None of the numbers in this table were measured. They are the band gap and surface energy of 10 films that contain indium, computed with PBEsol in VASP 6.6.1.

```
crystal          crystal structure   film  band gap (eV)  surface energy (J/m²)
ScInO3(11-20)                 P3m1  6.7 Å            2.0                  1.411
In2SbP(11-20)                  R3m  4.4 Å            1.5                  0.396
Al5InN6(010)                  C2/m  8.9 Å            0.3                  3.346
CaIn2P2(11-20)            P6_3/mmc  4.0 Å            0.6                  0.708
Al2InP3(11-20)                P3m1  5.9 Å            0.5                  0.894
GaIn4As5(11-20)                R3m  6.4 Å            0.3                  0.579
LiInSi2O6(001)                C2/c  7.6 Å            1.6                  1.414
HfIn(010)                     Pnma  4.1 Å            0.0                  1.389
InBi(001)                   P4/nmm  9.8 Å            0.0                  0.305
InTe(010)                     C2/m  8.8 Å            0.5                  0.276
```

The highest surface energy belongs to Al5InN6(010) (3.346 J/m²), while InTe(010) has the lowest (0.276 J/m²). In this table, the surface energy and the band gap show no clear relation to each other. Compare LiInSi2O6(001) and HfIn(010). Their surface energy hardly differs, at 1.414 J/m² and 1.389 J/m², while their band gap is clearly apart, at 1.6 eV and 0.0 eV.